Table: formation energy and mean nearest-neighbour distance for crystals of two elements

For 11 crystals of two elements I calculated the formation energy and mean nearest-neighbour distance with PBE+D3(BJ), using VASP, and the following table sets out the results. Unlike the other values, the mean atomic mass follows from the chemical formula and not from the calculations.

| crystal | structure | mean atomic mass (u) | formation energy (eV/atom) | mean nearest-neighbour distance (Å) |
|---|---|---|---|---|
| PtAs2 | I4/mmm | 115 | 0.016 | 2.709 |
| TaSe2 | CdI2 type | 113 | −0.790 | 2.596 |
| SbP2 | P2_1/m | 61 | 0.143 | 2.407 |
| TaCl4 | C2/m | 65 | −1.408 | 2.377 |
| CuSe | P6_3/mmc | 71 | −0.058 | 2.357 |
| GaS | P-6m2 | 51 | −0.724 | 2.340 |
| AsP3 | R-3m | 42 | 0.014 | 2.317 |
| TiCl4 | C2/c | 38 | −1.654 | 2.255 |
| PdS2 | P6_3/mmc | 57 | 0.005 | 2.216 |
| Ge3N4 | P6_3/m | 39 | −0.072 | 1.858 |
| BaO10 | P4/mcc | 27 | −0.463 | 1.409 |

Broadly, I see mean nearest-neighbour distance and mean atomic mass rising and falling together here, in the sense that a larger mean nearest-neighbour distance tends to come with a higher mean atomic mass. Compare SbP2 and CuSe. The mean nearest-neighbour distance is 2.407 Å for SbP2 and 2.357 Å for CuSe, the mean atomic mass 61 u and 71 u. Here the crystal with the larger mean nearest-neighbour distance has the lower mean atomic mass, contrary to the trend.